Using GPAW at the r2SCAN level, we computed the formation energies of 8 crystals of space group P-4m2. The table collects these results. Unlike the other values, the mean atomic mass needs no calculation beyond the formula.

```
crystal      mean atomic mass (u)  formation energy (eV/atom)
GeSiC2                      31.18                      0.0092
Mg2Co3Ni3C2                 42.55                     -0.0155
Ga2BiSb                    117.55                     -0.1362
Ba2HI2F                     91.41                     -2.3966
ZnSnSe2                     85.51                     -0.3957
Si14GePb                    42.06                      0.0856
Si14GeC                     29.86                      0.0829
La2InAgSb4                 123.44                     -0.7601
```

Compare the formation energy with the mean atomic mass: where the first is higher, the second is usually lower. Ga2BiSb and Ba2HI2F go against this. The formation energy is higher for Ga2BiSb (-0.1362 eV/atom) than for Ba2HI2F (-2.3966 eV/atom), whereas the mean atomic mass of Ga2BiSb, 117.55 u, is higher than that of Ba2HI2F, 91.41 u.